Calculated with G0W0@PBE in VASP 6.6.1, the band gaps of 15 crystals of two elements are collected in the table below. Structures used here had been relaxed beforehand with PBE+D3(BJ). The mean atomic mass is not a calculated result. It follows directly from the formula.

```
crystal            band gap (eV)  mean atomic mass (u)
H2O (I4_1/amd)              8.61                   6.0
BP (wurtzite)               1.62                  20.9
Li2P3 (C2/m)                1.43                  21.4
SiS2 (P2_1/c)               4.33                  30.7
ZnO (zinc blende)           1.72                  40.7
ZnCl2 (R-3m)                6.27                  45.4
GeS2 (P4_2/nmc)             2.24                  45.6
As2S3 (R-3m)                0.97                  49.2
SnO2 (CdI2 type)            3.15                  50.2
CaSe2 (I4/mmm)              1.09                  66.0
SnO (Pmn2_1)                2.02                  67.4
ZnSe (wurtzite)             2.36                  72.2
CdS (wurtzite)              2.02                  72.2
MgTe (rock salt)            1.22                  76.0
SnSe2 (Ibam)                1.91                  92.2
```

No clear relation between mean atomic mass and band gap shows up in this table. Similar mean atomic mass does not guarantee similar band gap: ZnCl2 (45.4 u, 6.27 eV) and GeS2 (45.6 u, 2.24 eV) are a case in point. Of all entries, H2O has the largest band gap at 8.61 eV, while As2S3 has the smallest at 0.97 eV.